The table below gives the minimum optical phonon frequency, minimum direct gap, transverse speed of sound and effective electron mass of 6 crystals of four elements. All values were obtained from r2SCAN+D3(BJ)-ATM calculations carried out in the unnamed code.

```
crystal	min. optical phonon at Γ (cm⁻¹)	minimum direct gap (eV)	transverse speed of sound (km/s)	electron mass (mₑ)
SrCaHf2O6 (Cmmm)	-96.6	4.283	3.823	0.5
KLaHf2O6 (P4/mmm)	-49.4	4.197	3.615	1.1
La2YAl3O9 (P-3m1)	-164.1	4.036	4.836	0.5
YScInN3 (Imm2)	125.1	1.967	4.239	0.4
Ba2AlSbO6 (P4/mmm)	116.5	1.554	4.092	0.3
SrHgPI (Pmm2)	41.1	1.129	1.698	0.3
```

La2YAl3O9 shows the highest transverse speed of sound (4.836 km/s) and SrHgPI the lowest (1.698 km/s). Within this set, the transverse speed of sound does not vary with the minimum direct gap in any systematic way. In the table, imaginary phonon frequencies are given as negative values. Their presence shows that the structure is not stable in this form. Calculations of this kind do not show whether all of these crystals can be made, and some of them exist only on paper.